**Calculated values of band gaps for a set of crystals that contain oxygen**

We ran PBEsol calculations in Quantum ESPRESSO 7.5 for 13 crystals that contain oxygen, and the table shows the resulting band gaps. Structure relaxation was done in an earlier step, using r2SCAN. Mean atomic masses are taken from the formulas and are not part of the calculated output.

```
crystal            mean atomic mass (u)  band gap (eV)
CaCO3 (Pnma)                      20.02            4.8
ZrTiO4 (Pc)                       33.85            2.9
CrWO6 (P4/mmm)                    41.48            0.0
Zn2GeSnO6 (R3)                    41.81            1.8
LiInO (C2/m)                      45.92            0.0
WMoO6 (P4mm)                      46.97            0.2
WMoO6 (P4/nmm)                    46.97            0.2
KZr2BiO6 (Fm-3m)                  52.65            0.8
Ba2YNbO6 (Fm-3m)                  55.25            3.0
NbInAg2O5 (P4mm)                  55.94            0.0
TaInO4 (P2/c)                     59.96            3.6
ZrTiPb2O6 (Fm-3m)                 64.95            2.3
ZrHfPb2O6 (R3m)                   78.01            3.0
```

- Similar mean atomic mass does not guarantee similar band gap: Ba2YNbO6 has 55.25 u and 3.0 eV, while NbInAg2O5 has 55.94 u and 0.0 eV.
- In this table, mean atomic mass and band gap do not appear to be related in any clear way.
- Averaged over the 3 crystals that contain tungsten, the band gap is 0.1 eV. For the remaining crystals it is 2.2 eV.